Elemental crystals, calculated density and volume per atom

The table lists density and volume per atom for 9 elemental crystals, calculated with spline MEAM in LAMMPS.

```
crystal  structure  density (g/cm³)  volume per atom (Å³)
W            Pm-3n            19.23                  15.9
W              fcc            18.91                  16.1
W              hcp            18.81                  16.2
Ta             bcc            16.37                  18.4
Ta        P4_2/mnm            16.23                  18.5
Mo             hcp            10.42                  15.3
Ti             bcc             4.54                  17.5
Si         diamond             2.33                  20.0
Si           I-43m             2.12                  22.0
```

The volume per atom is largest for Si (I-43m) (22.0 Å³) and smallest for Mo (15.3 Å³). As the volume per atom rises, the density mostly falls. W (hcp) is an exception: its volume per atom is larger than that of Mo (16.2 Å³ against 15.3 Å³), yet its density is higher (18.81 g/cm³ against 10.42 g/cm³). W (hcp) has the larger volume per atom yet is denser than Mo, because its atoms are heavier on average: 183.84 u against 95.95 u. Mean volume per atom: 16.1 Å³ for the 3 crystals that contain tungsten, 18.6 Å³ for the rest.